Calculated effective electron mass, volume per atom and band gap of crystals of space group C2

The table below lists the effective electron mass, volume per atom and band gap of 8 crystals of space group C2, all calculated with PBEsol in Quantum ESPRESSO. A word of caution: calculations like these say nothing about whether every crystal here can be made, and some of them are known only on paper.

```
crystal       electron mass (mₑ)  volume per atom (Å³)  band gap (eV)
ScAlSi2O7                   1.51                10.460            4.7
GeC3O8                      0.88                 8.872            4.2
Ge4PbO9                     1.30                12.756            3.7
MgZn2CdSi2O8                0.34                11.945            2.6
Mg3ZnGe4O12                 0.33                10.967            2.4
KCuH2O2                     0.88                13.761            2.3
BaTi2O5                     1.00                12.593            2.1
Cs3RbO4                     0.58                24.331            1.7
```

The band gap runs against the volume per atom here. In most pairs of crystals, the one with the larger volume per atom has the smaller band gap. Look at Ge4PbO9 and Mg3ZnGe4O12 to see that the rule is not strict: Ge4PbO9 has a larger volume per atom (12.756 Å³ against 10.967 Å³), but a larger band gap (3.7 eV against 2.4 eV). Although the volume per atom is almost equal for Ge4PbO9 (12.756 Å³) and BaTi2O5 (12.593 Å³), their band gap differs clearly, 3.7 eV against 2.1 eV.